# Table of maximum atomic spin moment, change in volume per atom, distance to the site's neighbours and maximum gap near the Fermi level for point defects in crystals that contain scandium

Here we collect the maximum atomic spin moment, change in volume per atom, distance to the site's neighbours and maximum gap near the Fermi level of 9 point defects in crystals that contain scandium. The values come from calculations with PBEsol, run in Quantum ESPRESSO 7.5.

| crystal | crystal structure | defect | max. spin moment of an atom (μB) | change in volume (%) | mean distance to neighbours (Å) | max. gap near the Fermi level (eV) |
|---|---|---|---|---|---|---|
| La3ScO6 | Amm2 | 16.7% F | 0.093 | 2.7 | 2.703 | 3.1 |
| ScN | zinc blende | 12.5% Mg | 0.127 | -0.4 | 2.129 | 2.6 |
| Sc2Si2O7 | C2/m | 16.7% Pb | 0.151 | 2.6 | 2.366 | 3.2 |
| ScAlO3 | R32 | Ge-doped, cell of 40 atoms | 0.196 | 1.6 | 2.075 | 2.8 |
| ScAl3N4 | Pm | 6.25% Si | 0.204 | 5.0 | 2.349 | 1.6 |
| ScAlP2 | P3m1 | 5.56% Si | 0.211 | 0.3 | 2.567 | 0.8 |
| ScAl2Ga3N6 | Cm | 5.56% C | 0.415 | 0.7 | 2.023 | 1.8 |
| Sc2SiGeO7 | Cm | 14.3% N | 0.494 | 2.3 | 1.725 | 2.6 |
| ScAlGa2O6 | R3 | 16.7% N | 0.548 | 2.5 | 2.038 | 2.8 |

- The distance to the site's neighbours ranges from 1.725 Å for Sc2SiGeO7 with 14.3% N to 2.703 Å for La3ScO6 with 16.7% F.
- The maximum atomic spin moment tends to fall as the distance to the site's neighbours rises. When the distance to the site's neighbours is larger, the maximum atomic spin moment is mostly smaller.
- ScAlP2 with 5.56% Si and ScN with 12.5% Mg break the pattern. The distance to the site's neighbours is 2.567 Å for ScAlP2 with 5.56% Si and 2.129 Å for ScN with 12.5% Mg. The maximum atomic spin moment is 0.211 μB for ScAlP2 with 5.56% Si and 0.127 μB for ScN with 12.5% Mg, so that of ScAlP2 with 5.56% Si is larger.
- With 2.075 Å and 2.038 Å, Ge-doped ScAlO3 and ScAlGa2O6 with 16.7% N hardly differ in distance to the site's neighbours. In maximum atomic spin moment they clearly do, with 0.196 μB and 0.548 μB.